### Point defects in crystals that contain molybdenum: defect formation energy, outward shift of the neighbours and gap between filled and empty levels

This table gives defect formation energy, outward shift of the neighbours and gap between filled and empty levels for 12 point defects in crystals that contain molybdenum. They were computed in the unnamed code at the r2SCAN+rVV10 level.

\begin{tabular}{lrrrrr}
\hline
crystal & crystal structure & defect & defect formation energy (eV) & mean outward shift of neighbours (Å) & gap between filled and empty levels (eV) \\
\hline
Ba3SrMo4O16 & P1 & O vacancy (site 7 of 16), cell of 23 atoms & 5.336 & 0.094 & 1.66 \\
Mo4Te4Se3S & P3m1 & Mo-on-Se antisite (site 3 of 3), cell of 48 atoms & 5.091 & -0.034 & 0.00 \\
W2Mo2TeSe7 & Cm & Mo-on-Se antisite (site 1 of 7), cell of 24 atoms & 5.086 & -0.072 & 0.16 \\
MoO3 & P2\_1/m & O vacancy (site 2 of 3), cell of 31 atoms & 4.843 & -0.007 & 0.14 \\
WMoTe3S & P3m1 & S-on-W antisite, cell of 24 atoms & 4.228 & 0.129 & 0.00 \\
MoTeS & Cm & S vacancy (site 3 of 3), cell of 26 atoms & 3.662 & -0.013 & 0.52 \\
WMoTe2Se2 & P3m1 & W vacancy (site 1 of 2), cell of 35 atoms & 3.443 & -0.014 & 0.00 \\
WMo3Te7S & Cm & Te vacancy (site 3 of 7), cell of 23 atoms & 3.233 & -0.099 & 0.04 \\
Mo2TeSeS2 & P3m1 & Se vacancy (site 2 of 2), cell of 35 atoms & 3.131 & -0.021 & 0.00 \\
Mo4Te5S3 & Cm & Te vacancy (site 3 of 5), cell of 23 atoms & 2.987 & -0.068 & 0.00 \\
WMoSe2S2 & P3m1 & Se vacancy (site 1 of 4), cell of 35 atoms & 2.919 & -0.028 & 0.33 \\
W3MoTe4Se4 & Pm & Mo-on-W antisite (next to 2 Se, 4 Te and 2 W), cell of 24 atoms & -0.510 & 0.001 & 0.00 \\
\hline
\end{tabular}

No clear connection between the defect formation energy and the outward shift of the neighbours appears in these data. At 0.129 Å, the outward shift of the neighbours of the S-on-W antisite in WMoTe3S is the largest in the table. The smallest is that of the Te vacancy in WMo3Te7S, at -0.099 Å.